Band gap, effective electron mass and formation energy of crystals that contain oxygen

We calculated band gap, effective electron mass and formation energy for 10 crystals that contain oxygen with LDA, running the unnamed code. The values follow.

```
crystal             band gap (eV)  electron mass (mₑ)  formation energy (eV/atom)
MgIn2SiO6 (I4/m)             0.92                0.24                       −2.30
LiBiSO (P4/nmm)              1.49                0.26                       −1.31
LuSc2BiO6 (P4/mmm)           1.30                0.30                       −2.81
HfSiGe2O8 (C2/m)             2.54                0.38                       −2.66
BaSrHf2O6 (Cmmm)             3.54                0.46                       −3.69
LaLuAl2O6 (P4/mmm)           3.18                0.49                       −3.59
LiGePO5 (Pnma)               3.58                0.51                       −2.38
MoSO6 (P42_12)               0.46                0.89                       −1.40
ThSiO4 (I4_1/amd)            5.03                1.16                       −3.70
La3LuO6 (Cm)                 3.78                1.40                       −3.72
```

Where the band gap is larger, the formation energy is mostly lower. An exception is LiBiSO. Its band gap, 1.49 eV, is larger than that of MgIn2SiO6, 0.92 eV, but its formation energy, −1.31 eV/atom, is higher than the −2.30 eV/atom of MgIn2SiO6. The tendency likewise fails for LiGePO5 against LuSc2BiO6: a larger band gap (3.58 eV against 1.30 eV) goes with a higher formation energy (−2.38 eV/atom against −2.81 eV/atom). The formation energy is highest for LiBiSO and lowest for La3LuO6. The formation energy averages −3.37 eV/atom among the 3 crystals that contain lutetium and −2.49 eV/atom among the rest. The band gap hardly separates BaSrHf2O6 (3.54 eV) from LiGePO5 (3.58 eV). Their formation energies, −3.69 eV/atom and −2.38 eV/atom, are clearly apart. The band gaps from LDA usually fall short of measured ones. Not all of these crystals are necessarily possible to make, which these calculations cannot show, and some exist only on paper.